Here we compare 6 point defects in crystals that contain phosphorus by their maximum shift of a host atom and maximum gap near the Fermi level. Every value comes from a PBEsol calculation in GPAW.

| crystal | crystal structure | defect | max. shift of a host atom (Å) | max. gap near the Fermi level (eV) |
|---|---|---|---|---|
| AlInP2 | P-4m2 | P-on-In antisite, cell of 32 atoms | 0.112 | 0.51 |
| BeSiP2 | R3m | P interstitial, cell of 53 atoms | 0.186 | 0.25 |
| B12AsP | R3m | B-on-P antisite, cell of 56 atoms | 0.213 | 2.23 |
| BP | zinc blende | P-on-B antisite, cell of 32 atoms | 0.224 | 0.51 |
| CaZn2P2 | P-3m1 | H interstitial, cell of 31 atoms | 0.531 | 0.44 |
| Al3Tl3SbAs2P3 | P31m | As vacancy, cell of 35 atoms | 0.977 | 0.33 |

The largest maximum gap near the Fermi level belongs to the B-on-P antisite in B12AsP (2.23 eV) and the smallest to the P interstitial in BeSiP2 (0.25 eV). We find no obvious pattern linking the maximum shift of a host atom to the maximum gap near the Fermi level across the table.